Density of states near the Fermi level, density, formation energy and mean nearest-neighbour distance of crystals of space group P2_1/m that contain germanium

Here we consider 6 crystals of space group P2_1/m that contain germanium and report their density of states near the Fermi level, density, formation energy and mean nearest-neighbour distance, which were calculated at the PBE level with VASP 6.6.1.

```
crystal   DOS within 0.2 eV of the Fermi level (states/eV per atom)  density (g/cm³)  formation energy (eV/atom)  mean nearest-neighbour distance (Å)
CoPtSiGe                                                      0.226             10.3                       -0.51                                2.366
Pt2SiGe                                                       0.263             12.6                       -0.57                                2.459
NiIrSiGe                                                      0.296             10.2                       -0.47                                2.377
NiPdSiGe                                                      0.362              7.6                       -0.43                                2.386
NiMoSiGe                                                      0.447              7.3                       -0.24                                2.357
Co2SiGe                                                       0.579              7.3                       -0.36                                2.304
```

A higher formation energy generally goes along with a lower density in this set.